Calculated densities of states near the Fermi level of crystals of three elements

Using VASP, we computed the densities of states near the Fermi level of 15 crystals of three elements at the LAK level. The results are listed in the table. Structural relaxation had been carried out separately with PBEsol before the properties were computed. The mean atomic mass is included for reference and is fixed by the formula, independent of the calculations.

```
crystal            mean atomic mass (u)  DOS within 0.2 eV of the Fermi level (states/eV per atom)
InAu4Sn (R3)                     170.23                                                      0.275
InAgAu4 (R3)                     168.43                                                      0.272
ZrPb2O (Cmmm)                    130.41                                                      0.548
PdPtSi (P-62m)                   109.86                                                      0.169
HfTiGe2 (Cmmm)                    92.90                                                      0.394
NiPdGe2 (P2_1/m)                  77.59                                                      0.320
Mn2Ni5Pt (P4/mmm)                 74.80                                                      0.389
CdSnS2 (P4/mmm)                   73.81                                                      0.137
TiTaN2 (P4/mmm)                   64.21                                                      0.431
TiBiO3 (P4mm)                     60.97                                                      0.497
Zr5C2O3 (R-3m)                    52.81                                                      0.387
MoSiC (I4mm)                      45.35                                                      0.363
CaNi2P2 (I4/mmm)                  43.88                                                      0.415
ScNi2Si2 (I4/mmm)                 43.70                                                      0.685
Si2GeC (P3m1)                     35.20                                                      0.139
```

The highest density of states near the Fermi level in the table belongs to ScNi2Si2 (0.685 states/eV per atom) and the lowest density of states near the Fermi level to CdSnS2 (0.137 states/eV per atom). We find no evident connection between the density of states near the Fermi level and the mean atomic mass for this set of crystals. For the 3 crystals that contain oxygen, we obtain a mean density of states near the Fermi level of 0.477 states/eV per atom, while the rest average 0.332 states/eV per atom.